## Density and maximum zone-centre phonon frequency without LO shift of crystals that contain carbon

The table gives calculated values of the density and maximum zone-centre phonon frequency without LO shift for 7 crystals that contain carbon. The calculations were done in MACE 0.3.16 with MACE-MPA-0.

```
crystal     structure  density (g/cm³)  max. phonon at Γ, no LO shift (cm⁻¹)
In2CO3       P6_3/mcm            4.838                               1182.12
Ti6CN5           C2/m            5.336                                640.23
Cd2MoC2          Imm2            6.135                                545.76
ZrNb2CN2       I4/mmm            7.532                                543.49
TiHgCO           P3m1            7.589                                614.32
Hf4Ti4CN7        Amm2            9.743                                581.63
Hf2Ta3NbC6         Pm           12.717                                662.09
```

No clear tendency links the maximum zone-centre phonon frequency without LO shift to the density in these results. Looking at the maximum zone-centre phonon frequency without LO shift, the two ends of the range are In2CO3 with 1182.12 cm⁻¹ and ZrNb2CN2 with 543.49 cm⁻¹.